# Table of bulk modulus, density and Young's modulus for crystals of space group Cmcm

Below are 14 crystals of space group Cmcm with their bulk modulus, density and Young's modulus. The values come from calculations with PET-OMat-S, run in UPET 0.3.1. The mean atomic mass was not calculated with the other values. It is taken from the formula.

\begin{tabular}{lrrrr}
\hline
crystal & bulk modulus (GPa) & mean atomic mass (u) & density (g/cm³) & Young's modulus (GPa) \\
\hline
Ta2WC3 & 323.8 & 97 & 14.7 & 461 \\
Hf3CN2 & 249.5 & 96 & 13.3 & 399 \\
CoNi2B3 & 269.7 & 35 & 7.3 & 303 \\
Mo3B & 263.8 & 75 & 9.4 & 282 \\
TiV2C & 213.5 & 40 & 5.8 & 264 \\
Nb3GeN & 201.3 & 73 & 8.2 & 224 \\
Al2Ru & 161.3 & 52 & 6.1 & 219 \\
Si3C & 124.2 & 24 & 2.7 & 195 \\
Pt3Si2 & 202.9 & 128 & 14.0 & 191 \\
Si3Ge & 79.6 & 39 & 3.1 & 138 \\
Li2CuP & 43.0 & 27 & 3.1 & 66 \\
Li2Al & 31.0 & 14 & 1.4 & 61 \\
AlSb & 36.9 & 74 & 5.0 & 30 \\
Li2Mg & 19.9 & 13 & 1.0 & 21 \\
\hline
\end{tabular}

Crystals with a higher Young's modulus mostly have a higher bulk modulus too. Al2Ru and Pt3Si2 go against this. The Young's modulus of Al2Ru is higher, 219 GPa against 191 GPa. Yet its bulk modulus is lower, 161.3 GPa against 202.9 GPa. Crystals that contain lithium, 3 of them, have a mean Young's modulus of 49 GPa. The remaining ones have a mean of 246 GPa.